### Table of longitudinal speed of sound, minimum optical phonon frequency and Young's modulus for crystals that contain platinum

The table below gives longitudinal speed of sound, minimum optical phonon frequency and Young's modulus for 18 crystals that contain platinum, all calculated with PET-OMat-S using UPET 0.3.1.

```
crystal             longitudinal speed of sound (km/s)  min. optical phonon at Γ (cm⁻¹)  Young's modulus (GPa)
GdYPt2Bi2 (R3m)                                   3.50                               55                    106
Ti2Co3PtSi2 (Pm)                                  5.05                               71                    110
GdYPt2Sb2 (R3m)                                   4.00                               61                    121
CaPtB2O6 (R-3)                                    5.87                              171                    127
FePtSiGe (P2_1)                                   4.34                               60                    132
Al3CoPtIr (P4mm)                                  4.95                               67                    158
ScPt5 (P6/mmm)                                    4.20                              −76                    183
MnFe2Ni4Pt (Pmm2)                                 4.98                              109                    193
VPt8 (I4/mmm)                                     4.15                               89                    195
Fe2PdPt5 (I4/mmm)                                 4.25                               53                    210
Fe2Ni4PdPt (Pmm2)                                 4.72                              104                    210
FeNi3Pt4 (P-4m2)                                  4.50                               79                    217
Co3NiPdPt (Pmm2)                                  4.79                               78                    224
Fe3CoNi5Pt3 (Pmm2)                                4.67                               78                    229
TiMnAlPt (F-43m)                                  5.79                              217                    264
Ti2Al3PtRu4 (R3m)                                 6.17                              109                    274
NiPt2Os (P4/mmm)                                  4.65                               95                    283
PtIrRuMo3 (Amm2)                                  5.32                               78                    288
```

The highest minimum optical phonon frequency in the table belongs to TiMnAlPt (217 cm⁻¹), the lowest to ScPt5 (−76 cm⁻¹). Crystals with a higher longitudinal speed of sound mostly have a higher minimum optical phonon frequency as well, though not in every case.

One case against the trend: for Ti2Co3PtSi2 the longitudinal speed of sound is 5.05 km/s and the minimum optical phonon frequency is 71 cm⁻¹, for NiPt2Os the longitudinal speed of sound is 4.65 km/s and the minimum optical phonon frequency is 95 cm⁻¹. The higher longitudinal speed of sound here comes with the lower minimum optical phonon frequency. ScPt5 and VPt8 have nearly the same longitudinal speed of sound (4.20 km/s and 4.15 km/s), but clearly different minimum optical phonon frequencies (−76 cm⁻¹ and 89 cm⁻¹). Averaged over the 3 crystals that contain titanium, the minimum optical phonon frequency is 132 cm⁻¹, against 73 cm⁻¹ for the rest.

In the phonon table, a negative frequency stands for an imaginary one. Where one appears, the structure is not stable in this form.